The table lists distance to the site's neighbours and maximum atomic spin moment for 9 nickel-doped crystals, calculated with PBEsol in VASP.

```
crystal    crystal structure                             defect  mean distance to neighbours (Å)  max. spin moment of an atom (μB)
InFeCo2              Heusler         Ni-doped, cell of 32 atoms                             2.57                              2.82
Fe                       bcc         Ni-doped, cell of 32 atoms                             2.43                              2.20
NbFeO4                 I-4m2         Ni-doped, cell of 36 atoms                             2.02                              3.64
InGeSbTe4                  –  Ni-doped, sheet, cell of 28 atoms                             2.66                              0.30
NaCuO                 I4/mmm         Ni-doped, cell of 36 atoms                             1.78                              0.75
Fe3Sn               P6_3/mmc         Ni-doped, cell of 24 atoms                             2.64                              2.25
MnCoTe          half-Heusler         Ni-doped, cell of 24 atoms                             2.53                              3.52
CoRuSi                 P-62m         Ni-doped, cell of 27 atoms                             2.46                              1.33
Mg2Zn3O5                Imm2         Ni-doped, cell of 30 atoms                             1.97                              1.53
```

Here the maximum atomic spin moment says little about the distance to the site's neighbours. The distance to the site's neighbours ranges from 1.78 Å for Ni-doped NaCuO to 2.66 Å for Ni-doped InGeSbTe4.